Density and elastic constant C13 of crystals of three elements

This table summarizes calculated values of density and elastic constant C13 for 14 crystals of three elements. Each value comes from PET-OMat-S, as implemented in UPET.

```
crystal,structure,density (g/cm³),C13 (GPa)
Al4Pt3Rh,R3,11.3,134.9
Hf2VC3,I4/mmm,10.7,104.3
VCo4Ru5,P4/mmm,10.3,182.7
CoAg2Sn,P4/nmm,9.6,82.7
Fe2Co3Ag3,P4mm,9.1,108.0
TaV2C2,P6_3/mmc,8.7,145.8
Pd2SiGe,P4/mmm,8.5,82.7
MnFeSb,P4/nmm,8.0,64.0
Fe3RuC4,R3,7.4,77.9
NiAuSi4,P4/mmm,6.4,109.8
Al3Co2Ni2,R-3m,6.1,73.7
CdRuP2,R3m,5.4,59.3
Si3Ge5Sn2,R3m,4.6,28.8
Li4SeS,R-3m,2.3,18.9
```

In most cases, a crystal with a higher elastic constant C13 than another also has a higher density. Not every pair follows this pattern. Although TaV2C2 has a higher elastic constant C13 than Hf2VC3, 145.8 GPa versus 104.3 GPa, its density of 8.7 g/cm³ is lower than that of Hf2VC3, which is 10.7 g/cm³. NiAuSi4 and CoAg2Sn form one more exception. The elastic constant C13 is higher for NiAuSi4 (109.8 GPa) than for CoAg2Sn (82.7 GPa), whereas the density of NiAuSi4 is lower, with 6.4 g/cm³ against 9.6 g/cm³ for CoAg2Sn. The highest elastic constant C13 in the table belongs to VCo4Ru5 (182.7 GPa), and the lowest to Li4SeS (18.9 GPa).